The values in the table below are the formation energy, Debye temperature and density of 10 crystals that contain tellurium, calculated with PBEsol using VASP 6.6.1.

```
crystal	structure	formation energy (eV/atom)	elastic Debye temperature (K)	density (g/cm³)
Al6TeO12	R-3	-2.622	798.86	4.60
CaY2Te2Se2	P2/m	-1.694	240.72	4.91
Mg3Zn3Te5Se	P31m	-0.619	199.63	4.63
Zn2Cd2TeSe3	P3m1	-0.529	205.96	5.60
Zn5CdTe5S	P3m1	-0.404	215.18	5.60
Sn3TeSeS	Cm	-0.386	243.57	6.12
ZnCd3Te3S	Amm2	-0.378	174.70	5.64
PdPt3Te7Se	P1	-0.298	213.99	9.93
CdTe	P6_422	-0.297	174.05	6.56
In2Te5	I4/m	-0.196	160.25	6.20
```

The formation energy and the Debye temperature broadly run against each other here, so that a higher formation energy usually comes with a lower Debye temperature. Not every pair fits, though. Sn3TeSeS has a formation energy of −0.386 eV/atom and Mg3Zn3Te5Se one of −0.619 eV/atom, so Sn3TeSeS is the one with the higher formation energy, and still its Debye temperature of 243.57 K is higher than the 199.63 K of Mg3Zn3Te5Se.